Below are the densities of states near the Fermi level of 10 crystals of space group Pmmm that contain carbon. The values come from PBEsol calculations done in GPAW 26.7.0, not from measurement. The mean atomic mass is listed for reference and follows from the formula, not from any calculation.

```
crystal,DOS within 0.2 eV of the Fermi level (states/eV per atom),mean atomic mass (u)
Nb4P3C,0.57,59.6
YHfC4,0.21,52.6
TiTa3C4,0.33,79.8
Lu2CoRuC2,0.51,89.0
Hf2NbVC4,0.39,68.6
Lu2CoIrC2,0.50,104.2
HfTa3C4,0.32,96.2
Lu2CoPtC2,0.50,104.7
TiVC2,0.55,30.7
Na6TeC,0.26,34.7
```

Nb4P3C has the highest density of states near the Fermi level in the table, 0.57 states/eV per atom, and YHfC4 the lowest, 0.21 states/eV per atom. In this table, the density of states near the Fermi level and the mean atomic mass show no clear relation.